Table of elastic constant C13, formation energy and elastic constant C11 for crystals that contain copper

We calculate the elastic constant C13, formation energy and elastic constant C11 of 7 crystals that contain copper with r2SCAN, using the unnamed code, and collect the results in the table below. The mean atomic mass is not a result of the calculations. It follows directly from the formula.

```
crystal	structure	C13 (GPa)	mean atomic mass (u)	formation energy (eV/atom)	C11 (GPa)
In2CuSbSe2	I-4m2	44.0	95.5	-0.40	91.3
TiCu	P3m1	106.1	55.7	0.11	110.6
TiCu	P4/mmm	128.8	55.7	-0.04	113.0
AlCuAu2	I-4m2	121.5	121.1	-0.25	174.4
ZnCdCu2O4	P4/mmm	157.9	46.1	-0.86	216.7
Al2CuRh	P4/mmm	142.7	55.1	-0.70	238.3
CuRu3	P-6m2	156.1	91.7	0.12	497.9
```

ZnCdCu2O4 has the highest elastic constant C13 in the table, 157.9 GPa, and In2CuSbSe2 has the lowest, 44.0 GPa. Sort the table by elastic constant C13, and the elastic constant C11 mostly increases along with it. TiCu (P4/mmm) does not fit this tendency: its elastic constant C13 is higher than that of AlCuAu2 (128.8 GPa against 121.5 GPa), yet its elastic constant C11 is lower, 113.0 GPa against 174.4 GPa. ZnCdCu2O4 and CuRu3 have nearly the same elastic constant C13 (157.9 GPa and 156.1 GPa) but clearly different elastic constants C11: 216.7 GPa and 497.9 GPa.